## Mean nearest-neighbour distance and density computed for crystals of space group Amm2

Calculations with PET-MAD-S 1.6 in UPET give the mean nearest-neighbour distance and density of the 13 crystals of space group Amm2 shown in the table. The mean atomic mass is not a result of the calculations. It follows directly from the chemical formula.

```
crystal       mean nearest-neighbour distance (Å)  mean atomic mass (u)  density (g/cm³)
Zr2GaBi                                    2.7748                 115.3             8.66
Au4SiPbP4                                  2.3710                 114.7             9.36
LiPb                                       3.0331                 107.1             7.63
KPbBr3                                     3.0852                  97.2             4.17
Ga4In4TeSe6S                               2.5920                  85.7             5.38
La2Al4Ag3Pd3                               2.7160                  85.7             7.43
Y2Mg3Cd5                                   2.8438                  81.3             5.57
BaSrTa2O6                                  2.1686                  68.3             8.50
GaIn3P4                                    2.4617                  67.3             4.59
Ga3InAsP3                                  2.4115                  61.5             4.59
Sc3Al2GaN6                                 1.9751                  28.5             4.01
ScGaB2N4                                   1.7189                  24.0             4.41
Si5C3                                      1.9452                  22.1             2.96
```

The mean atomic mass and the density tend to rise together: where the mean atomic mass is higher, the density is usually higher too. The trend does not hold for every pair. KPbBr3 has the higher mean atomic mass (97.2 u against 68.3 u), yet its density is lower than that of BaSrTa2O6 (4.17 g/cm³ against 8.50 g/cm³). Density equals the mean atomic mass divided by the volume per atom. For KPbBr3 the volume per atom is 38.68 Å³, for BaSrTa2O6 it is 13.35 Å³. The larger volume of KPbBr3 more than offsets its heavier atoms, which makes KPbBr3 the less dense crystal.